**Table of lattice parameter a, density and formation energy for crystals of space group P-31m that contain carbon**

For 7 crystals of space group P-31m that contain carbon, I calculated the lattice parameter a, density and formation energy with r2SCAN in VASP, and the results are in the table below.

| crystal | a (Å) | density (g/cm³) | formation energy (eV/atom) |
|---|---|---|---|
| W2C | 5.235 | 16.784 | -0.01 |
| Nb6AsC5 | 5.565 | 7.782 | -0.40 |
| Nb6PC5 | 5.515 | 7.463 | -0.52 |
| Ta6CN2 | 5.331 | 15.398 | -0.93 |
| Nb6C5N | 5.354 | 7.865 | -0.73 |
| Nb6C5S | 5.453 | 7.509 | -0.57 |
| Nb6CN2 | 5.341 | 8.079 | -0.94 |

Of all the crystals here, Nb6AsC5 has the largest lattice parameter a (5.565 Å) and W2C the smallest (5.235 Å). There is a tendency for a higher density to come with a smaller lattice parameter a. Nb6AsC5 and Nb6PC5 go the other way. The density is 7.782 g/cm³ for Nb6AsC5 and 7.463 g/cm³ for Nb6PC5, so higher for Nb6AsC5, but the lattice parameter a of Nb6AsC5 is larger, 5.565 Å against 5.515 Å. Taking the 3 crystals that contain nitrogen, the mean lattice parameter a is 5.342 Å, against 5.442 Å for the rest.